The table below contains 11 crystals of space group F222, together with their density, lattice parameter b and mean nearest-neighbour distance as calculated in SevenNet with SevenNet-0.

```
crystal       density (g/cm³)   b (Å)  mean nearest-neighbour distance (Å)
ZrVGe4                  7.226  8.6380                               2.6981
TiNiSi2Ge2              5.878  7.9837                               2.6184
ZrTiSi4                 4.512  8.4081                               2.5765
TiMoSi2Ge2              6.388  8.5040                               2.5717
HfNiSi2Ge2              7.806  8.3118                               2.6830
TiSiGe                  5.425  8.3673                               2.6134
Hf3Co4Ni2Si6            8.677  9.5598                               2.3682
LuVGe4                  8.256  8.6927                               2.7258
VNiSi2Ge2               6.271  7.8898                               2.5875
ScTaGa2As2              8.307  8.8166                               2.7165
HfCoNiSi2               8.652  9.5961                               2.3702
```

In most cases, the crystals with a higher density are also those with a larger lattice parameter b. An exception is found in VNiSi2Ge2 and ZrTiSi4: although the density of VNiSi2Ge2 is higher (6.271 g/cm³ against 4.512 g/cm³), its lattice parameter b is smaller than that of ZrTiSi4 (7.8898 Å against 8.4081 Å). The tendency is also not followed by HfNiSi2Ge2 relative to TiMoSi2Ge2. At 7.806 g/cm³, the density of HfNiSi2Ge2 is higher than that of TiMoSi2Ge2 (6.388 g/cm³), whereas the lattice parameter b of HfNiSi2Ge2, at 8.3118 Å, is smaller than that of TiMoSi2Ge2, at 8.5040 Å. The largest lattice parameter b in the table belongs to HfCoNiSi2, at 9.5961 Å, and the smallest to VNiSi2Ge2, at 7.8898 Å. The 7 crystals that contain germanium have a mean lattice parameter b of 8.3410 Å, while the others have a mean of 9.0952 Å.